For 20 crystals of space group I-4 we list here the band gap, mean nearest-neighbour distance and density, which were obtained from calculations with r2SCAN, carried out in GPAW. The mean atomic mass in the table is not a result of the calculations but follows directly from the chemical formula.

| crystal | band gap (eV) | mean nearest-neighbour distance (Å) | density (g/cm³) | mean atomic mass (u) |
|---|---|---|---|---|
| Mg2GeSnP4 | 1.879 | 2.4122 | 3.21 | 45.48 |
| Ga4InN5 | 1.558 | 1.9842 | 6.23 | 46.37 |
| CaZrTiPbO6 | 2.896 | 2.0947 | 6.34 | 48.24 |
| Ba2WMoO8 | 4.649 | 1.9360 | 5.60 | 56.87 |
| HfZnCu2S4 | 1.533 | 2.3307 | 5.23 | 62.40 |
| BaWMoPbO8 | 3.907 | 1.9253 | 6.55 | 62.69 |
| LiGa2CuSe4 | 1.340 | 2.4358 | 4.84 | 65.73 |
| Al2CdSe4 | 2.660 | 2.4383 | 4.39 | 68.89 |
| BaZrHfPbO6 | 3.809 | 2.2211 | 8.20 | 71.02 |
| NaGa2AgSe4 | 1.508 | 2.4990 | 4.71 | 73.27 |
| ZnAu2SiS4 | 1.000 | 2.2659 | 6.23 | 76.96 |
| Ga2CuAgSe4 | 0.552 | 2.4545 | 5.55 | 78.34 |
| InCuGeSe4 | 1.051 | 2.4223 | 5.23 | 80.98 |
| AlCdCuHgSe4 | 0.458 | 2.4763 | 5.93 | 89.93 |
| Pd3As | 0.000 | 2.4987 | 10.60 | 98.55 |
| Al2CuAuTe4 | 1.257 | 2.6195 | 5.98 | 103.11 |
| In2HgSe4 | 1.067 | 2.6179 | 6.03 | 106.59 |
| AlAgSnTe4 | 0.921 | 2.6832 | 5.36 | 109.14 |
| SiSnPb2Sb4 | 0.000 | 2.9231 | 7.72 | 131.03 |
| ZnHg4Te4Se | 0.000 | 2.6717 | 7.38 | 145.71 |

Of the crystals listed, SiSnPb2Sb4 has the largest mean nearest-neighbour distance, 2.9231 Å, and BaWMoPbO8 the smallest, at 1.9253 Å. The mean nearest-neighbour distance broadly follows the mean atomic mass, so that crystals whose mean atomic mass is higher tend to have a mean nearest-neighbour distance that is larger too. Compare BaWMoPbO8 and Mg2GeSnP4. Although the mean atomic mass of BaWMoPbO8 is higher (62.69 u against 45.48 u), its mean nearest-neighbour distance (1.9253 Å) is smaller than the 2.4122 Å of Mg2GeSnP4. Whether all of these crystals can be made is not something these calculations can tell, and several of them are known only on paper.